Calculated effective electron mass, effective hole mass and band gap of crystals that contain selenium

We calculate the effective electron mass, effective hole mass and band gap of 7 crystals that contain selenium with PBE+D3(BJ), using PySCF, and collect the results in the table below. You do not need a calculation for the mean atomic mass, since the formula already gives it.

| crystal | structure | mean atomic mass (u) | electron mass (mₑ) | hole mass (mₑ) | band gap (eV) |
|---|---|---|---|---|---|
| HgPbTeSe | P6_3mc | 153.6 | 0.54 | 0.51 | 0.51 |
| In6Se5S | Cm | 93.0 | 0.07 | 0.12 | 0.33 |
| SnSe2 | CdI2 type | 92.2 | 0.26 | 0.48 | 0.30 |
| GaInSe2 | P-3m1 | 85.6 | 0.08 | 0.14 | 0.42 |
| Ga4In4Se7S | P3m1 | 82.7 | 0.09 | 0.16 | 0.44 |
| Sn4Se5S3 | Pm | 80.5 | 0.29 | 0.70 | 0.51 |
| Sn4Se3S5 | P3m1 | 72.7 | 0.61 | 0.68 | 0.81 |

Of all entries, Sn4Se3S5 shows the largest effective electron mass (0.61 mₑ) and In6Se5S the smallest (0.07 mₑ). You can see a tendency for the effective hole mass to be larger where the effective electron mass is larger. HgPbTeSe does not fit this tendency: its effective electron mass is larger than that of Sn4Se5S3 (0.54 mₑ against 0.29 mₑ), yet its effective hole mass is smaller, 0.51 mₑ against 0.70 mₑ. Averaged over the 3 crystals that contain indium, the effective electron mass comes to 0.08 mₑ. The other crystals give a mean of 0.42 mₑ.

Measured band gaps are usually larger than those that PBE+D3(BJ) gives.